Calculated values of the mean nearest-neighbour distance and density are reported for 16 crystals of three elements. UPET 0.3.1 was used throughout, with PET-OMAD-S as the method. The values of the mean atomic mass follow from the formula of each crystal and are not computed quantities.

| crystal | structure | mean nearest-neighbour distance (Å) | mean atomic mass (u) | density (g/cm³) |
|---|---|---|---|---|
| Pt2SnPb7 | Cm | 2.862 | 195.93 | 12.3 |
| Hg3Te2Se | P-3m1 | 2.920 | 155.99 | 10.1 |
| TlAgSe | Pnma | 2.817 | 130.41 | 9.3 |
| GePb4C3 | Cm | 2.086 | 117.18 | 9.7 |
| GaIn3Sb4 | Cm | 2.736 | 112.65 | 5.7 |
| In4Sb3P | P3m1 | 2.715 | 106.94 | 5.5 |
| La4TeS3 | Pm-3m | 2.999 | 97.43 | 6.0 |
| Ga3InAs4 | P3m1 | 2.477 | 77.96 | 5.4 |
| SrHfO3 | Amm2 | 2.160 | 62.82 | 7.6 |
| Cu2BrCl | P-4m2 | 2.322 | 60.61 | 5.0 |
| TiWSi4 | Amm2 | 2.533 | 57.34 | 6.9 |
| Nb2CN | Imma | 2.174 | 52.96 | 8.1 |
| MoSO | Cmmm | 2.115 | 48.00 | 5.7 |
| TiSiS4 | Cmmm | 2.290 | 34.03 | 3.2 |
| CaBe2N2 | I4/mcm | 1.814 | 17.22 | 2.8 |
| NaLiO | half-Heusler | 2.235 | 15.31 | 2.2 |

Crystals with a larger mean nearest-neighbour distance tend to have a higher mean atomic mass as well. Contrary to this tendency, TiWSi4 has a larger mean nearest-neighbour distance than GePb4C3 (2.533 Å against 2.086 Å), while its mean atomic mass is lower (57.34 u against 117.18 u). Among the crystals considered, La4TeS3 has the largest mean nearest-neighbour distance, at 2.999 Å, while the smallest mean nearest-neighbour distance, 1.814 Å, is obtained for CaBe2N2.